For 9 crystals of space group Fd-3m, the table reports formation energy, bulk modulus and Poisson's ratio as obtained from calculations with PBEsol. These calculations were carried out in the unnamed plane-wave code. The mean atomic mass is included for reference. It is obtained from the formula rather than computed.

\begin{tabular}{lrrrr}
\hline
crystal & formation energy (eV/atom) & bulk modulus (GPa) & Poisson's ratio & mean atomic mass (u) \\
\hline
RbIn & -0.017 & 16.1 & 0.2826 & 100 \\
Ga3Te4 & -0.154 & 48.9 & 0.3986 & 103 \\
LiAl & -0.175 & 49.6 & 0.2143 & 17 \\
Fe3O4 & -1.185 & 145.3 & 0.3428 & 33 \\
Si2Sb2O7 & -1.912 & 221.9 & 0.3131 & 37 \\
La2Mn2O7 & -2.547 & 188.5 & 0.2945 & 45 \\
Lu2Ti2O7 & -3.369 & 205.1 & 0.2798 & 51 \\
Lu2Zr2O7 & -3.467 & 178.6 & 0.2801 & 59 \\
Lu2Hf2O7 & -3.509 & 182.3 & 0.2727 & 74 \\
\hline
\end{tabular}

The bulk modulus ranges from 16.1 GPa for RbIn to 221.9 GPa for Si2Sb2O7. Where the formation energy is higher, the bulk modulus is usually lower. Si2Sb2O7 runs against this tendency when compared with Lu2Zr2O7. Its formation energy is higher, with -1.912 eV/atom as opposed to -3.467 eV/atom. Its bulk modulus, however, is higher, with 221.9 GPa as opposed to 178.6 GPa. The 6 crystals that contain oxygen have a mean bulk modulus of 186.9 GPa. The remaining crystals average 38.2 GPa.